**Results for crystals that contain nickel: mean nearest-neighbour distance and Fermi velocity**

The table covers 10 crystals that contain nickel. Its columns give the mean nearest-neighbour distance and Fermi velocity. Every value comes from a calculation with HSEsol in the unnamed plane-wave code.

```
crystal                mean nearest-neighbour distance (Å)  mean Fermi velocity (×10⁵ m/s)
NiPd2Sn (P4/mmm)                                      2.73                            2.62
NiPdSi2 (Pmm2)                                        2.34                            7.94
AlNi (CsCl type)                                      2.46                            9.70
NiRuSi2 (P4mm)                                        2.31                            4.03
NiIrSi2 (Pmm2)                                        2.34                            7.13
NiMo (Pmma)                                           2.54                            4.24
BaNiCu2 (R3m)                                         2.55                            6.42
InNiSn (half-Heusler)                                 2.64                           12.68
BaZn2Ni (R3m)                                         2.62                            5.35
BaNiIr2 (R3m)                                         2.58                            1.21
```

The table shows no clear relation between the Fermi velocity and the mean nearest-neighbour distance. The mean nearest-neighbour distance is largest for NiPd2Sn and smallest for NiRuSi2. The values are 2.73 Å and 2.31 Å.